## Table of distance to the site's neighbours, substitution energy and change in volume per atom: phosphorus-doped crystals

We calculated the distance to the site's neighbours, substitution energy and change in volume per atom of 10 phosphorus-doped crystals with PET-OMAD-S in UPET and give the results in the table.

| crystal | crystal structure | defect | mean distance to neighbours (Å) | substitution energy (eV) | change in volume (%) |
|---|---|---|---|---|---|
| Si3C | R3m | P-doped, cell of 28 atoms | 2.05 | 1.545 | 1.99 |
| Ta3NbC4 | Cmmm | P-doped, cell of 32 atoms | 2.42 | 1.283 | 2.83 |
| Cu2GeTeS2 | Imm2 | P-doped, cell of 30 atoms | 2.24 | 0.825 | -0.04 |
| SbAsTe2S | R3m | P-doped, cell of 35 atoms | 2.80 | 0.384 | -1.36 |
| Si2GeSn | P-4m2 | P-doped, cell of 32 atoms | 2.36 | 0.291 | -0.69 |
| Rh3Sn2S2 | R-3m | P-doped, cell of 28 atoms | 2.28 | 0.160 | -0.30 |
| Si | R-3m | P-doped, −2.4% biaxial strain in the (111) plane, cell of 32 atoms | 2.31 | 0.040 | -0.23 |
| Si3GeSnC3 | P3m1 | P-doped, cell of 32 atoms | 1.81 | 0.005 | -0.02 |
| TeS3 | Im-3m | P-doped, cell of 32 atoms | 2.45 | -0.149 | -1.76 |
| AlSb | zinc blende | P-doped, cell of 32 atoms | 2.43 | -0.606 | -2.35 |

- Crystals with a larger change in volume per atom mostly have a higher substitution energy as well, though not in every case.
- One case against the tendency: P-doped Si3GeSnC3 has a change in volume per atom of -0.02 % and P-doped SbAsTe2S one of -1.36 %, but the substitution energy of P-doped Si3GeSnC3 (0.005 eV) is lower than that of P-doped SbAsTe2S (0.384 eV).
- The change in volume per atom is largest for P-doped Ta3NbC4 (2.83 %) and smallest for P-doped AlSb (-2.35 %).
- Split by whether they contain carbon, the crystals give mean changes in volume per atom of 1.60 % (the 3 that do) and -0.96 % (the rest).

For these energies, the defects are taken as neutral and the atoms are exchanged with the pure elements.